**Calculated Fermi velocity, formation energy and density of states near the Fermi level of crystals that contain manganese**

In the table below, 17 crystals that contain manganese are listed together with their Fermi velocity, formation energy and density of states near the Fermi level, which were calculated with PBEsol using VASP.

| crystal | structure | mean Fermi velocity (×10⁵ m/s) | formation energy (eV/atom) | DOS within 0.2 eV of the Fermi level (states/eV per atom) |
|---|---|---|---|---|
| MnPt2Sb | Heusler | 5.6 | −0.1661 | 0.582 |
| MnPtP | half-Heusler | 5.3 | −0.2209 | 0.331 |
| MnAg3 | Cu3Au type | 5.2 | 0.2360 | 0.628 |
| MnPd | R-3m | 4.6 | 0.0685 | 0.740 |
| MnZnTe2 | P-3m1 | 4.1 | −0.0471 | 0.537 |
| MnZn3 | Cmmm | 3.9 | 0.0535 | 0.631 |
| MnWSeS | P3m1 | 3.6 | −0.1255 | 0.740 |
| MnNi | P4/mmm | 3.3 | −0.0890 | 0.757 |
| Mn2AsP | P-6m2 | 3.0 | −0.3717 | 0.813 |
| Mn2GaRh | P4/mmm | 3.0 | −0.0617 | 0.717 |
| MnSnAsN | P3m1 | 2.9 | 0.1249 | 0.451 |
| MnMoH | P3m1 | 2.9 | 0.0144 | 0.742 |
| MnCoNiPd | P4mm | 2.5 | 0.0648 | 1.008 |
| MnCoN2 | R3m | 2.5 | −0.3295 | 0.763 |
| MnNi2Pt | R-3m | 2.4 | 0.0442 | 1.493 |
| Mn2AlW | Heusler | 2.4 | −0.2433 | 0.770 |
| ScMnCoMo | P4mm | 2.0 | −0.0435 | 0.906 |

The lowest density of states near the Fermi level is obtained for MnPtP, with 0.331 states/eV per atom, and the highest for MnNi2Pt, with 1.493 states/eV per atom. As a rule, the crystals with the higher Fermi velocity are those with the lower density of states near the Fermi level. An exception is found in MnPd and MnSnAsN: MnPd has the higher Fermi velocity of the two (4.6 ×10⁵ m/s against 2.9 ×10⁵ m/s), yet its density of states near the Fermi level is higher than that of MnSnAsN (0.740 states/eV per atom against 0.451 states/eV per atom). Averaged over the 3 crystals that contain nickel, the density of states near the Fermi level is 1.086 states/eV per atom, and averaged over the others, 0.668 states/eV per atom.

It cannot be concluded from these calculations that all of the crystals listed can be made, since some exist only on paper.